Crystals of space group P6_3/mmc that contain antimony compared by minimum direct gaps

For 6 crystals of space group P6_3/mmc that contain antimony, the minimum direct gaps given here were calculated with r2SCAN, using GPAW. The mean atomic mass in the table is not a result of the calculations but follows directly from the chemical formula.

```
crystal,mean atomic mass (u),minimum direct gap (eV)
NaBeSb,51.25,1.94
Rb3Sb,94.54,0.57
K3Sb,59.76,0.85
Na3Sb,47.68,0.98
Li3Sb,35.65,2.34
Cs3Sb,130.12,0.56
```

Of all entries, the minimum direct gap is largest for Li3Sb and smallest for Cs3Sb, the values being 2.34 eV and 0.56 eV respectively. The mean atomic mass and the minimum direct gap tend to move in opposite directions: where the mean atomic mass is higher, the minimum direct gap is mostly smaller.

NaBeSb and Na3Sb illustrate that the relation is not strict: NaBeSb has the higher mean atomic mass of the two (51.25 u against 47.68 u), yet the larger minimum direct gap (1.94 eV against 0.98 eV). In the series Li3Sb 2.34 eV, Na3Sb 0.98 eV, K3Sb 0.85 eV, Rb3Sb 0.57 eV, Cs3Sb 0.56 eV, in which one element is replaced by the next member of its group, the minimum direct gap decreases at every step.